The entries in the table are the minimum direct gaps of 15 crystals of space group R-3m, computed with PBE in GPAW. The geometries entering these calculations come from an earlier relaxation with PBEsol. No calculation enters the mean atomic mass. It follows from the formula of each crystal.

| crystal | mean atomic mass (u) | minimum direct gap (eV) |
|---|---|---|
| NaInSe2 | 73.9 | 1.326 |
| AlBN2 | 16.5 | 3.441 |
| Pb2TeS | 143.5 | 0.475 |
| RbBiS2 | 89.6 | 1.740 |
| ScGaN2 | 35.7 | 2.920 |
| CaMgS2 | 32.1 | 3.691 |
| InCo3SnS2 | 67.8 | 0.429 |
| GeSnTe2 | 111.6 | 0.196 |
| YTlS2 | 89.4 | 2.390 |
| HfSn3S8 | 65.9 | 0.805 |
| ZnGeN2 | 41.5 | 1.107 |
| LiAgF2 | 38.2 | 2.069 |
| GaP | 50.3 | 1.334 |
| ZnSnN2 | 53.0 | 0.820 |
| ZnSiN2 | 30.4 | 2.865 |

As a rule, though not always, a crystal with a larger minimum direct gap has a lower mean atomic mass. YTlS2 and ZnGeN2 show that the rule can fail. The minimum direct gap is larger for YTlS2 (2.390 eV) than for ZnGeN2 (1.107 eV), whereas the mean atomic mass is higher for YTlS2 (89.4 u) than for ZnGeN2 (41.5 u). Of the crystals listed, CaMgS2 has the largest minimum direct gap, 3.691 eV, and GeSnTe2 the smallest, 0.196 eV. The 4 crystals that contain tin have a mean minimum direct gap of 0.562 eV, compared with 2.123 eV for the rest.